The following table collects energy above the bulk and effective electron mass for 7 sheets that contain magnesium. These are calculated values, obtained with rev-vdW-DF2 using VASP 6.6.1.

```json
[
  {"crystal": "MgPbO2", "form": "4 layers", "energy above the bulk (J/m²)": 0.201, "electron mass (mₑ)": 0.377},
  {"crystal": "MgCl2", "form": "2 layers", "energy above the bulk (J/m²)": 0.204, "electron mass (mₑ)": 0.378},
  {"crystal": "MgZnI4", "form": "single layer", "energy above the bulk (J/m²)": 0.218, "electron mass (mₑ)": 0.393},
  {"crystal": "MgSnO2", "form": "2 layers", "energy above the bulk (J/m²)": 0.425, "electron mass (mₑ)": 0.558},
  {"crystal": "MgSnP2S6", "form": "2 layers", "energy above the bulk (J/m²)": 0.259, "electron mass (mₑ)": 0.676},
  {"crystal": "MgH2O2", "form": "single layer", "energy above the bulk (J/m²)": 0.473, "electron mass (mₑ)": 0.747},
  {"crystal": "MgSi2GeO6", "form": "single layer", "energy above the bulk (J/m²)": 0.285, "electron mass (mₑ)": 1.121}
]
```

Among the crystals in the table, MgH2O2 has the highest energy above the bulk (0.473 J/m²), and MgPbO2 has the lowest energy above the bulk (0.201 J/m²). Crystals with a larger effective electron mass tend to have a higher energy above the bulk as well. MgSnP2S6 and MgSnO2 are one example that goes against this tendency. MgSnP2S6 has the larger effective electron mass (0.676 mₑ against 0.558 mₑ), but its energy above the bulk is lower: 0.259 J/m² against 0.425 J/m². The 4 crystals that contain oxygen have a mean energy above the bulk of 0.346 J/m², while the others average 0.227 J/m².